**Crystals that contain gold: volume per atom and elastic constant C12**

Calculated volume per atom and elastic constant C12 are given for 19 crystals that contain gold, using EAM as implemented in LAMMPS.

```
crystal	volume per atom (Å³)	C12 (GPa)
CoCuAu (P3m1)	13.602	120.87
Au5Pd3 (P4mm)	16.133	130.40
Ag6Au7 (R-3m)	17.807	110.10
AlAuPd6 (P4/mmm)	15.229	149.26
Fe2Ni3Au3 (P-4m2)	13.403	125.96
Cu7Au (P-6m2)	12.588	110.58
CoAu3 (Cu3Au type)	15.494	163.47
MgAlAu2 (P6_3/mmc)	19.297	113.34
Au6PdPt (P4/mmm)	16.413	163.31
AgAuPd2 (Heusler)	16.009	155.75
AlAu3 (Cu3Au type)	16.963	124.82
TiAu8 (I4/mmm)	17.224	119.48
Cu3Au5 (I4/mmm)	14.633	146.22
Fe2Co3Au3 (P-4m2)	13.396	151.22
AlCuAu2 (I-4m2)	15.689	115.74
Ni7Au (P4/mmm)	11.604	84.63
Au5Pt3 (P4mm)	16.340	145.72
Ni2AuPd (I-4m2)	13.613	138.24
Au5Pd3 (I4/mmm)	16.113	129.79
```

The highest elastic constant C12 in the table belongs to CoAu3 (163.47 GPa), the lowest to Ni7Au (84.63 GPa). No clear relation between volume per atom and elastic constant C12 is apparent in this table. The 6 crystals that contain palladium have a mean elastic constant C12 of 144.46 GPa, the others 125.55 GPa.